# Notes on crystals that contain platinum: volume per atom and density

We consider 18 crystals that contain platinum. Their volume per atom and density were computed in UPET at the PET-OMat-S level and are listed below. The mean atomic mass is not a result of the calculations. It follows directly from the formula.

```
crystal       structure  mean atomic mass (u)  volume per atom (Å³)  density (g/cm³)
Pt2SiGe            Pmm2                   123                 17.27            11.80
FePd2Pt            Pmmm                   116                 14.16            13.60
HgPt2Se3          P-3m1                   138                 22.21            10.31
SrFePt             Imma                   113                 19.52             9.60
Al12CuPt3         Im-3m                    61                 15.08             6.69
Al2GaPt2           P3m1                   103                 16.46            10.37
MnGa2Pt4Re         R-3m                   145                 15.43            15.61
AlPt3            P4/mbm                   153                 15.09            16.85
CoPd6Pt            R-3m                   112                 15.05            12.31
AlPt               P3m1                   111                 15.46            11.93
FeNiCu5Pt          Amm2                    78                 12.31            10.58
Ag2Pt3Ru5          Cmmm                   131                 15.01            14.45
ScZnPt             Cmcm                   102                 17.50             9.66
Zn3Pt3Sb2          Pmm2                   128                 17.75            11.99
Ni3Pt              C2/c                    93                 12.15            12.68
Al3Ga3Ni2Pt2         Pm                    80                 15.31             8.65
Co2Ni9Pt         P4/mmm                    70                 11.25            10.35
GaPt             P4/mmm                   132                 15.44            14.24
```

The density spans a range from 6.69 g/cm³ for Al12CuPt3 to 16.85 g/cm³ for AlPt3. A trend is visible. Crystals with a higher density mostly show a higher mean atomic mass. Ni3Pt is an exception. Its density is higher than that of HgPt2Se3 (12.68 g/cm³ against 10.31 g/cm³). Yet its mean atomic mass, 93 u, is lower than that of HgPt2Se3, 138 u. HgPt2Se3 is less dense than Ni3Pt despite heavier atoms. Its volume per atom is 22.21 Å³, whereas that of Ni3Pt is 12.15 Å³. The greater volume explains the lower density. Take HgPt2Se3, with a density of 10.31 g/cm³, and Co2Ni9Pt, with 10.35 g/cm³. The two are close. The mean atomic mass, at 138 u and 70 u, is not.